**A comparison of Fermi velocity and longitudinal speed of sound across crystals that contain ruthenium**

The table below lists the Fermi velocity and longitudinal speed of sound of 9 crystals that contain ruthenium, as calculated with PBE in CP2K.

```
crystal,structure,mean Fermi velocity (×10⁵ m/s),longitudinal speed of sound (km/s)
AlRu2Mo,Heusler,2.399,6.2
TiNbRu2,Heusler,3.301,5.8
TiTaRu2,Heusler,3.388,5.4
NiPtRu2,P4mm,3.659,5.7
GaRu,CsCl type,4.537,5.6
NbRu3,Cu3Au type,4.654,6.3
RhRu3,Cu3Au type,6.014,6.8
LiIn2Ru,Heusler,6.363,4.3
Al2Ru,antifluorite,7.407,5.9
```

Within this set, the highest longitudinal speed of sound belongs to RhRu3 (6.8 km/s), while the lowest longitudinal speed of sound is found for LiIn2Ru (4.3 km/s). The longitudinal speed of sound and the Fermi velocity show no discernible correlation here.